Results on mean nearest-neighbour distance, entropy at 298 K and minimum optical phonon frequency for crystals that contain sodium

This report covers 15 crystals that contain sodium. Their mean nearest-neighbour distance, entropy at 298 K and minimum optical phonon frequency were obtained from PBEsol calculations carried out in VASP and are given in the following table.

| crystal | mean nearest-neighbour distance (Å) | entropy at 298 K (J/(K·mol of atoms)) | min. optical phonon at Γ (cm⁻¹) |
|---|---|---|---|
| BaNa2 (P6_3/mmc) | 3.7605 | 51 | 32.5 |
| Na2AgSn (F-43m) | 3.0439 | 43 | 80.3 |
| Na3P (P6_3/mmc) | 2.8652 | 36 | 86.8 |
| Na4SeS (P4/mmm) | 2.8523 | 34 | 116.3 |
| NaSrP (P-62m) | 2.9883 | 34 | 90.4 |
| NaMgAs (P4/nmm) | 2.7752 | 34 | 89.5 |
| Cs2NaInF6 (Fm-3m) | 2.3296 | 34 | 70.7 |
| Cs2NaScF6 (Fm-3m) | 2.2797 | 32 | 74.4 |
| NaCaP (P-62m) | 2.8849 | 30 | 130.7 |
| NaAlGe (half-Heusler) | 2.7323 | 30 | 239.4 |
| Na2HgO2 (I4/mmm) | 2.1272 | 29 | 103.9 |
| NaScS2 (R-3m) | 2.6419 | 27 | 142.3 |
| NaIO4 (I4_1/a) | 1.9140 | 25 | 86.4 |
| NaLiNb2O6 (R3) | 1.9623 | 20 | 125.8 |
| NaSbO3 (R-3) | 2.0627 | 20 | 151.0 |

Where the entropy at 298 K is higher, the mean nearest-neighbour distance is usually larger too. Cs2NaInF6 and NaCaP form an exception: the higher entropy at 298 K belongs to Cs2NaInF6 (34 J/(K·mol of atoms), compared with 30 J/(K·mol of atoms)), whereas its mean nearest-neighbour distance (2.3296 Å) is smaller than that of NaCaP (2.8849 Å). Whether every one of these crystals can be prepared is not shown by calculations of this kind, and some exist only on paper.